**Calculated outward shift of the neighbours, defect formation energy and maximum shift of a host atom for carbon vacancies in crystals that contain carbon**

This covers 16 carbon vacancies in crystals that contain carbon. For each one the table gives outward shift of the neighbours, defect formation energy and maximum shift of a host atom, calculated with PBE in GPAW.

| crystal | crystal structure | defect | mean outward shift of neighbours (Å) | defect formation energy (eV) | max. shift of a host atom (Å) |
|---|---|---|---|---|---|
| K2CaC2O6 | R-3m | C vacancy, cell of 32 atoms | 0.001 | 7.8 | 0.72 |
| NbSi5C6 | P3m1 | C vacancy (site 2 of 6), cell of 47 atoms | 0.066 | 3.1 | 0.10 |
| Si5SnC6 | Cm | C vacancy (site 5 of 6), cell of 23 atoms | 0.022 | 4.1 | 0.16 |
| Ti2AlC | P6_3/mmc | C vacancy, cell of 31 atoms | 0.065 | 2.9 | 0.06 |
| Si3Ge3C2 | P3m1 | C vacancy (next to 3 Ge and 1 Si), cell of 31 atoms | -0.176 | -0.3 | 0.67 |
| C | diamond | C vacancy, cell of 53 atoms | 0.125 | 6.0 | 0.13 |
| Si2Pb3C3 | – | C vacancy (site 1 of 3), sheet, cell of 31 atoms | -1.669 | -1.9 | 1.67 |
| Si4Ge3C | Pm | C vacancy (site 1 of 2), cell of 31 atoms | -0.244 | -0.2 | 1.58 |
| Si2C | P3m1 | C vacancy (site 2 of 2), cell of 23 atoms | -0.104 | 3.3 | 0.22 |
| MgZrCu2C2 | P4/mmm | C vacancy, cell of 23 atoms | -0.086 | -0.4 | 0.10 |
| Si2GeC3 | P3m1 | C vacancy (next to 1 Ge and 3 Si), cell of 23 atoms | 0.044 | 3.5 | 0.16 |
| SnC | P6_3mc | C vacancy (site 2 of 2), cell of 31 atoms | -0.044 | 0.3 | 0.10 |
| NbGaC2 | P6_3mc | C vacancy (next to 1 Ga and 3 Nb), cell of 31 atoms | -0.008 | 1.4 | 0.17 |
| Si4GeC5 | Cm | C vacancy (site 3 of 5), cell of 29 atoms | -0.020 | 4.2 | 0.10 |
| SiGe2C3 | Cm | C vacancy (site 1 of 3), cell of 35 atoms | 0.202 | 1.8 | 0.28 |
| Si3Ge2C | P3m1 | C vacancy (4-fold site), cell of 35 atoms | -0.202 | -2.0 | 1.66 |

The C vacancy in Si2Pb3C3 has the smallest outward shift of the neighbours here, -1.669 Å. At the other end is the C vacancy in SiGe2C3, with 0.202 Å. If you sort by outward shift of the neighbours, the defect formation energy mostly rises along with it. A larger outward shift of the neighbours tends to mean a higher defect formation energy. Compare the C vacancy in SiGe2C3 with the C vacancy in K2CaC2O6. The C vacancy in SiGe2C3 has a larger outward shift of the neighbours (0.202 Å against 0.001 Å). Its defect formation energy, though, is lower: 1.8 eV against 7.8 eV. The defects are neutral. Their energies are for atoms exchanged with the pure elements.